### Calculated elastic constant C12, transverse speed of sound and minimum optical phonon frequency: crystals that contain aluminium

In MACE, we ran MACE-MPA-0+D3(BJ) calculations on 10 crystals that contain aluminium. The table holds the resulting elastic constant C12, transverse speed of sound and minimum optical phonon frequency. The mean atomic mass in the table is not a result of the calculations. It follows directly from the chemical formula.

| crystal | mean atomic mass (u) | C12 (GPa) | transverse speed of sound (km/s) | min. optical phonon at Γ (cm⁻¹) |
|---|---|---|---|---|
| AlIn3O6 (R3) | 47 | 147.8 | 3.4 | 130.59 |
| AlGaIn2Se6 (P-6m2) | 80 | 78.6 | 1.7 | -75.61 |
| HfAl2PbO6 (P4/mmm) | 54 | 140.2 | 3.6 | -184.53 |
| LaLuAl2O6 (P-3m1) | 46 | 118.0 | 3.2 | 85.83 |
| Al3InO6 (R3) | 29 | 160.9 | 4.7 | 170.11 |
| ScAlO3 (P6_3/mmc) | 24 | 148.8 | 5.2 | 134.20 |
| Y2AlGa2N5 (R-3m) | 41 | 140.2 | 3.7 | -108.73 |
| ScAlGaN3 (P3m1) | 31 | 156.8 | 4.9 | 123.69 |
| ZnAl4CdO8 (F-43m) | 30 | 159.1 | 4.0 | 156.27 |
| AlGaIn3N5 (R3m) | 51 | 83.6 | 2.9 | 52.65 |

The highest transverse speed of sound in the table belongs to ScAlO3 and the lowest transverse speed of sound to AlGaIn2Se6. The mean atomic mass and the transverse speed of sound tend to move in opposite directions in this table, although not every pair of crystals follows the pattern.

One exception is HfAl2PbO6, whose mean atomic mass of 54 u is higher than the 46 u of LaLuAl2O6, whilst its transverse speed of sound, 3.6 km/s, is higher than 3.2 km/s. Averaged over the 4 crystals that contain indium, the transverse speed of sound comes to 3.2 km/s. The other crystals average 4.1 km/s. In the phonon table, a negative frequency stands for an imaginary one. An imaginary frequency means that the structure is not stable in this form.